## Point defects in crystals that contain aluminium: outward shift of the neighbours and gap between filled and empty levels

All entries are calculated values: the outward shift of the neighbours and gap between filled and empty levels of 7 point defects in crystals that contain aluminium, computed with PBE using GPAW 26.7.0.

| crystal | crystal structure | defect | mean outward shift of neighbours (Å) | gap between filled and empty levels (eV) |
|---|---|---|---|---|
| AlGa2Sb2As | Cm | Ga vacancy (site 3 of 4), cell of 35 atoms | -0.285 | 0.000 |
| GaAlAs2 | C2 | Ga-on-Al antisite (site 1 of 2), cell of 36 atoms | 0.013 | 0.854 |
| Al3Ga5As8 | P3m1 | As-on-Al antisite (site 3 of 3), cell of 48 atoms | 0.138 | 0.101 |
| Al4As3P | Pmm2 | As-on-Al antisite (next to 4 As), cell of 32 atoms | 0.139 | 0.320 |
| AlBP2 | Pm | P vacancy (site 4 of 6), cell of 23 atoms | 0.276 | 0.000 |
| AlBAs2 | P-4m2 | Al-on-B antisite, cell of 32 atoms | 0.284 | 0.622 |
| AlB4P5 | Cm | P vacancy (site 4 of 5), cell of 29 atoms | 0.308 | 0.000 |

Averaged over the 3 crystals that contain phosphorus, the gap between filled and empty levels is 0.107 eV. For the remaining crystals the mean is 0.394 eV. The outward shift of the neighbours shows no systematic dependence on the gap between filled and empty levels for these crystals.